For 10 crystals that contain ruthenium, GPAW calculations at the RPBE level give the densities of states near the Fermi level shown below. Structural relaxation used a different method, PBE. Mean atomic mass comes from the formula, not from the calculations.

<table>
<tr><th>crystal</th><th>structure</th><th>DOS within 0.2 eV of the Fermi level (states/eV per atom)</th><th>mean atomic mass (u)</th></tr>
<tr><td>TaAgRu2</td><td>Heusler</td><td>1.4</td><td>122.7</td></tr>
<tr><td>NbAgRu2</td><td>Heusler</td><td>1.3</td><td>100.7</td></tr>
<tr><td>TiAgRu2</td><td>Heusler</td><td>1.0</td><td>89.5</td></tr>
<tr><td>Co2RuSi</td><td>Heusler</td><td>1.0</td><td>61.8</td></tr>
<tr><td>TaRu3N4</td><td>P-3m1</td><td>0.8</td><td>67.5</td></tr>
<tr><td>Al4RhRu3</td><td>Im-3m</td><td>0.7</td><td>64.3</td></tr>
<tr><td>RuBiO3</td><td>R3c</td><td>0.7</td><td>71.6</td></tr>
<tr><td>SrRuO3</td><td>I4/mcm</td><td>0.4</td><td>47.3</td></tr>
<tr><td>Sr2TiRuO6</td><td>P4/mmm</td><td>0.4</td><td>42.0</td></tr>
<tr><td>La2AlRuO6</td><td>P4/mmm</td><td>0.3</td><td>50.2</td></tr>
</table>

The density of states near the Fermi level is mostly higher where the mean atomic mass is higher. Against this tendency, the mean atomic mass of RuBiO3 exceeds that of Co2RuSi (71.6 u against 61.8 u), while its density of states near the Fermi level is lower: 0.7 states/eV per atom against 1.0 states/eV per atom.